## Density, mean nearest-neighbour distance, density of states near the Fermi level and formation energy of crystals of space group P-3m1

The following table holds 13 crystals of space group P-3m1. For each of them the density, mean nearest-neighbour distance, density of states near the Fermi level and formation energy were calculated with SCAN, and the program used was VASP 6.6.1.

```json
[
  {"crystal": "Ru3Si2", "density (g/cm³)": 8.77, "mean nearest-neighbour distance (Å)": 2.42, "DOS within 0.2 eV of the Fermi level (states/eV per atom)": 1.0, "formation energy (eV/atom)": -0.39},
  {"crystal": "Nb4W5", "density (g/cm³)": 14.40, "mean nearest-neighbour distance (Å)": 2.72, "DOS within 0.2 eV of the Fermi level (states/eV per atom)": 0.5, "formation energy (eV/atom)": -0.04},
  {"crystal": "Ti2MoN3", "density (g/cm³)": 6.70, "mean nearest-neighbour distance (Å)": 2.12, "DOS within 0.2 eV of the Fermi level (states/eV per atom)": 0.5, "formation energy (eV/atom)": -1.39},
  {"crystal": "Pd3Si2", "density (g/cm³)": 8.50, "mean nearest-neighbour distance (Å)": 2.47, "DOS within 0.2 eV of the Fermi level (states/eV per atom)": 0.5, "formation energy (eV/atom)": -0.54},
  {"crystal": "HfTi2N3", "density (g/cm³)": 8.63, "mean nearest-neighbour distance (Å)": 2.15, "DOS within 0.2 eV of the Fermi level (states/eV per atom)": 0.3, "formation energy (eV/atom)": -1.96},
  {"crystal": "Pt3Si2", "density (g/cm³)": 13.69, "mean nearest-neighbour distance (Å)": 2.44, "DOS within 0.2 eV of the Fermi level (states/eV per atom)": 0.3, "formation energy (eV/atom)": -0.67},
  {"crystal": "TaVC", "density (g/cm³)": 11.03, "mean nearest-neighbour distance (Å)": 2.11, "DOS within 0.2 eV of the Fermi level (states/eV per atom)": 0.3, "formation energy (eV/atom)": -0.55},
  {"crystal": "Zr3CN2", "density (g/cm³)": 7.01, "mean nearest-neighbour distance (Å)": 2.29, "DOS within 0.2 eV of the Fermi level (states/eV per atom)": 0.3, "formation energy (eV/atom)": -1.72},
  {"crystal": "Al3Ni2", "density (g/cm³)": 4.93, "mean nearest-neighbour distance (Å)": 2.42, "DOS within 0.2 eV of the Fermi level (states/eV per atom)": 0.2, "formation energy (eV/atom)": -0.72},
  {"crystal": "Al3Pd2", "density (g/cm³)": 6.26, "mean nearest-neighbour distance (Å)": 2.52, "DOS within 0.2 eV of the Fermi level (states/eV per atom)": 0.2, "formation energy (eV/atom)": -0.96},
  {"crystal": "SrSi2Pb2", "density (g/cm³)": 6.39, "mean nearest-neighbour distance (Å)": 2.92, "DOS within 0.2 eV of the Fermi level (states/eV per atom)": 0.2, "formation energy (eV/atom)": -0.01},
  {"crystal": "GePb", "density (g/cm³)": 7.34, "mean nearest-neighbour distance (Å)": 2.66, "DOS within 0.2 eV of the Fermi level (states/eV per atom)": 0.2, "formation energy (eV/atom)": 0.20},
  {"crystal": "SrAl2Si2", "density (g/cm³)": 2.91, "mean nearest-neighbour distance (Å)": 2.65, "DOS within 0.2 eV of the Fermi level (states/eV per atom)": 0.1, "formation energy (eV/atom)": -0.35}
]
```

The density ranges from 2.91 g/cm³ for SrAl2Si2 up to 14.40 g/cm³ for Nb4W5. As a rule of thumb, a higher density goes with a higher density of states near the Fermi level in this table, with some exceptions. HfTi2N3 and Ti2MoN3 go against this. Although HfTi2N3 has the higher density of the two (8.63 g/cm³ and 6.70 g/cm³), its density of states near the Fermi level of 0.3 states/eV per atom is lower than the 0.5 states/eV per atom of Ti2MoN3.